# Computed density of states near the Fermi level and work function of films with (110) faces

The table below lists the density of states near the Fermi level and work function of 8 films with (110) faces, calculated with r2SCAN in the unnamed plane-wave code. The geometries used here come from an earlier relaxation with PBEsol.

```
crystal,crystal structure,film,DOS within 0.2 eV of the Fermi level (states/eV per atom),work function (eV)
ZrHf4C5(110),C2/m,9.3 Å,0.2,3.61
Zr2CN(110),P4/mmm,6.9 Å,0.2,2.79
Li3Zn2Ag5(110),–,"11 Å, Zn at the surface",0.3,4.27
Mo5As4(110),I4/m,20.3 Å,0.5,4.19
LaIrP(110),I4_1md,4.4 Å,0.6,2.82
Fe5Co4Ni(110),P4/mmm,4.0 Å,0.6,4.79
FeNi(110),P4/mmm,3.5 Å,0.9,4.60
Pd(110),fcc,16.4 Å,2.1,4.83
```

There is a general tendency for the work function to be larger in crystals whose density of states near the Fermi level is higher, with some departures. An exception is LaIrP(110): its density of states near the Fermi level (0.6 states/eV per atom) is higher than that of Li3Zn2Ag5(110) (0.3 states/eV per atom), yet its work function (2.82 eV) is smaller than that of Li3Zn2Ag5(110) (4.27 eV). The largest work function in the table belongs to Pd(110) (4.83 eV), and the smallest to Zr2CN(110) (2.79 eV).